### Table of crystals of the CdI2 type with their density and volume per atom

The table lists the density and volume per atom of 12 crystals of the CdI2 type, calculated with PBE in the unnamed code. The calculations do not produce the mean atomic mass. It follows from the formula.

```
crystal,density (g/cm³),mean atomic mass (u),volume per atom (Å³)
Sn2Te,6.5,121.67,30.90
Na2Bi,4.8,84.99,29.15
PtTe2,9.6,150.09,26.00
PtSb2,9.8,146.20,24.87
PbF2,5.8,81.73,23.24
Ge2Sb,6.4,89.01,23.05
CdF2,4.6,50.14,18.10
Si2Ge,4.2,42.93,17.06
MnPt2,16.0,148.37,15.36
IrRu2,15.5,131.45,14.07
Fe2Pt,12.7,102.26,13.40
Zn2O,6.7,48.92,12.19
```

Of all entries, MnPt2 has the highest density, at 16.0 g/cm³, and Si2Ge the lowest density, at 4.2 g/cm³. Crystals with a higher density mostly have a higher mean atomic mass as well.

The tendency does not hold for IrRu2 and PtTe2. Although IrRu2 has a higher density (15.5 g/cm³ against 9.6 g/cm³), its mean atomic mass is lower than that of PtTe2 (131.45 u against 150.09 u). Each atom in PtTe2 occupies 26.00 Å³, compared with 14.07 Å³ in IrRu2. This larger volume per atom outweighs the heavier atoms of PtTe2 and makes it the less dense crystal. Crystals that contain platinum, 4 in this table, reach a mean density of 12.0 g/cm³, while the others average 6.8 g/cm³.